I ran PET-OMAD-S calculations in UPET for 9 crystals that contain boron, and the table gives the resulting mean nearest-neighbour distance and formation energy. The mean atomic mass was derived from the formula rather than from the runs.

```
crystal    structure  mean nearest-neighbour distance (Å)  mean atomic mass (u)  formation energy (eV/atom)
ScAl2BN4          Pm                                1.752                    21                      -1.220
Sc2GaBN4        P3m1                                1.833                    28                      -0.952
Al2B2PN3        Amm2                                1.765                    19                      -0.521
AlB5Sb2N4         Cm                                1.628                    32                      -0.347
InBN2             R3                                1.631                    38                      -0.190
AlGaB2P4        P3m1                                2.077                    30                      -0.187
Re2B          I4/mcm                                2.324                   128                      -0.184
Al2RuB6         R-3m                                1.939                    24                      -0.053
B4Sb3As         Amm2                                2.169                    60                       0.307
```

- Crystals with a larger mean nearest-neighbour distance mostly had a higher formation energy as well.
- Sc2GaBN4 and InBN2 did not fit this. The mean nearest-neighbour distance of Sc2GaBN4 was larger (1.833 Å against 1.631 Å), but its formation energy was lower, -0.952 eV/atom against -0.190 eV/atom.
- ScAl2BN4 and AlB5Sb2N4 broke the trend as well: ScAl2BN4 had the larger mean nearest-neighbour distance (1.752 Å against 1.628 Å), yet its formation energy was lower than that of AlB5Sb2N4 (-1.220 eV/atom against -0.347 eV/atom).